Here we collect density of states near the Fermi level and maximum atomic spin moment of 6 crystals that contain sulfur, each value calculated with revPBE using GPAW. We take structures that were relaxed beforehand with PBE+D3(BJ), not with the method of these calculations.

| crystal | DOS within 0.2 eV of the Fermi level (states/eV per atom) | max. spin moment of an atom (μB) |
|---|---|---|
| VSn2Se3S3 (P3m1) | 0.4 | 1.311 |
| VWSe2S2 (P-6m2) | 0.3 | 0.679 |
| VReSe2S2 (P-6m2) | 0.7 | 0.580 |
| VReSeS3 (P3m1) | 0.7 | 0.525 |
| TiMoTeS3 (P3m1) | 0.6 | 0.188 |
| Re2TeS3 (P3m1) | 0.8 | 0.000 |

Re2TeS3 has the highest density of states near the Fermi level in the table, at 0.8 states/eV per atom, and VWSe2S2 the lowest, at 0.3 states/eV per atom. The density of states near the Fermi level and the maximum atomic spin moment tend to move in opposite directions: a higher density of states near the Fermi level usually comes with a smaller maximum atomic spin moment. Compare VReSe2S2 with TiMoTeS3: the density of states near the Fermi level of VReSe2S2 is higher (0.7 states/eV per atom against 0.6 states/eV per atom), and still its maximum atomic spin moment is larger, at 0.580 μB against 0.188 μB. We split the table: 3 crystals contain rhenium and average 0.7 states/eV per atom for the density of states near the Fermi level, the remaining ones 0.4 states/eV per atom.